For 8 crystals of space group Amm2, the maximum zone-centre phonon frequency without LO shift and lattice parameter b were calculated in GPAW at the r2SCAN level and are listed in the table.

| crystal | max. phonon at Γ, no LO shift (cm⁻¹) | b (Å) |
|---|---|---|
| AlGaIn2Sb4 | 304.98 | 8.96 |
| ZnHg3TeSe2S | 226.50 | 8.66 |
| Mg3ZnTeSe2S | 327.42 | 8.43 |
| Ga3InAs4 | 260.81 | 8.19 |
| Ga3AlAs4 | 367.95 | 8.04 |
| Si7Sn | 494.70 | 7.90 |
| SiGe | 475.41 | 7.86 |
| AlB3As4 | 679.06 | 7.15 |

At the two ends of the maximum zone-centre phonon frequency without LO shift range are AlB3As4, with 679.06 cm⁻¹, and ZnHg3TeSe2S, with 226.50 cm⁻¹. Sorting by maximum zone-centre phonon frequency without LO shift roughly reverses the order by lattice parameter b: a higher maximum zone-centre phonon frequency without LO shift mostly goes with a smaller lattice parameter b. Compare AlGaIn2Sb4 and ZnHg3TeSe2S: the maximum zone-centre phonon frequency without LO shift of AlGaIn2Sb4 is higher (304.98 cm⁻¹ against 226.50 cm⁻¹), while its lattice parameter b of 8.96 Å is larger than the 8.66 Å of ZnHg3TeSe2S. Averaged over the 3 crystals that contain gallium, the maximum zone-centre phonon frequency without LO shift is 311.25 cm⁻¹. For the rest it is 440.62 cm⁻¹.